The density and mean nearest-neighbour distance shown here for 8 crystals that contain lithium were obtained by calculation, with MACE-MPA-0 as the method and MACE as the program. The mean atomic mass comes straight from the formula and is not an outcome of the calculations.

| crystal | density (g/cm³) | mean atomic mass (u) | mean nearest-neighbour distance (Å) |
|---|---|---|---|
| Li2AlGaO4 (C222_1) | 3.200 | 22 | 1.841 |
| Li4NbO4 (I4/m) | 3.111 | 21 | 1.940 |
| LiMgGa2Ge2 (P3m1) | 4.648 | 53 | 2.695 |
| Li2Mn3NiO8 (R-3m) | 4.191 | 26 | 1.953 |
| Li2Ta2PbO7 (I4/mmm) | 7.723 | 58 | 2.063 |
| LiZnH2 (P4/mmm) | 3.243 | 19 | 1.932 |
| Li2HgSiTeSe3 (Cc) | 4.701 | 76 | 2.447 |
| Li2FeP2S6 (P312) | 2.557 | 29 | 2.205 |

The mean atomic mass and the density tend to move together. A higher mean atomic mass usually comes with a higher density, but not in every case. Li2FeP2S6 does not fit this tendency: its mean atomic mass is higher than that of LiZnH2 (29 u against 19 u), yet its density is lower (2.557 g/cm³ against 3.243 g/cm³). In Li2FeP2S6 the atoms are heavier than in LiZnH2, yet Li2FeP2S6 is the less dense of the two. The larger volume per atom, 19.1 Å³ against 9.5 Å³, explains this fully, because density is the mean atomic mass over the volume per atom.